## Crystals that contain palladium and their minimum optical phonon frequency, volume per atom and maximum zone-centre phonon frequency without LO shift

Calculated values of minimum optical phonon frequency, volume per atom and maximum zone-centre phonon frequency without LO shift are reported here for 12 crystals that contain palladium. They were obtained with UPET at the PET-MAD-S 1.6+D3(BJ) level.

| crystal | structure | min. optical phonon at Γ (cm⁻¹) | volume per atom (Å³) | max. phonon at Γ, no LO shift (cm⁻¹) |
|---|---|---|---|---|
| PdO2 | CdI2 type | 502 | 11.125 | 558 |
| LiTiAlPd | F-43m | 208 | 14.139 | 435 |
| LiZrAlPd | F-43m | 176 | 15.635 | 401 |
| LiHfAlPd | F-43m | 165 | 15.369 | 413 |
| PdO | P4_2/mmc | 162 | 12.355 | 651 |
| PdPt3S8 | R-3m | 114 | 18.933 | 353 |
| HfPdSi | Pnma | 109 | 15.773 | 371 |
| Cs2PdF6 | Fm-3m | 72 | 19.781 | 592 |
| Cs2PdCl6 | Fm-3m | 71 | 29.196 | 335 |
| Cs2PdBr6 | Fm-3m | 48 | 32.958 | 252 |
| PdPtTe4 | P2_1/c | 39 | 24.460 | 154 |
| Cs2PdI6 | Fm-3m | 36 | 39.577 | 202 |

The volume per atom and the maximum zone-centre phonon frequency without LO shift are inversely correlated in this set: a larger volume per atom is mostly accompanied by a lower maximum zone-centre phonon frequency without LO shift. Cs2PdF6 and LiZrAlPd provide a counterexample. The volume per atom of Cs2PdF6 is larger (19.781 Å³ against 15.635 Å³), but the maximum zone-centre phonon frequency without LO shift of Cs2PdF6 is higher (592 cm⁻¹ against 401 cm⁻¹).